Band gaps for crystals of space group I-4m2

For 19 crystals of space group I-4m2 I ran HSE03 calculations in VASP 6.6.1. The table shows the resulting band gaps. All geometries had been relaxed with PBEsol before I ran these calculations. I didn't compute the mean atomic mass. It is simply worked out from the formula.

```
crystal	band gap (eV)	mean atomic mass (u)
Mg4CdS5	3.59	37
Mg2CdS3	3.35	43
Lu2VPO8	4.36	47
Ga2InAs3	0.76	80
ZrHfSi2O8	6.37	38
GaIn4SbAs4	0.15	95
Ga2InSb3	0.45	103
Ga2InP3	1.95	58
GaIn2As3	0.44	87
Si2Sn	0.63	58
GaB2PN2	1.59	25
Si2Ge	0.95	43
Al2In3P5	1.88	55
ZrTiO4	3.49	34
Zn2CdS3	2.63	57
Zn2HgTe2Se	0.93	111
ZrTiSe4	0.00	76
Hf2TiSiO8	5.27	47
TiSnO4	3.63	38
```

I get the largest band gap for ZrHfSi2O8, 6.37 eV, and the smallest band gap for ZrTiSe4, 0.00 eV. The mean atomic mass and the band gap run against each other fairly well: a higher mean atomic mass mostly means a smaller band gap, with some exceptions. It doesn't hold for every pair. For Lu2VPO8 I get a mean atomic mass of 47 u and a band gap of 4.36 eV, for GaB2PN2 a mean atomic mass of 25 u and a band gap of 1.59 eV, so Lu2VPO8 has the higher mean atomic mass but its band gap is larger.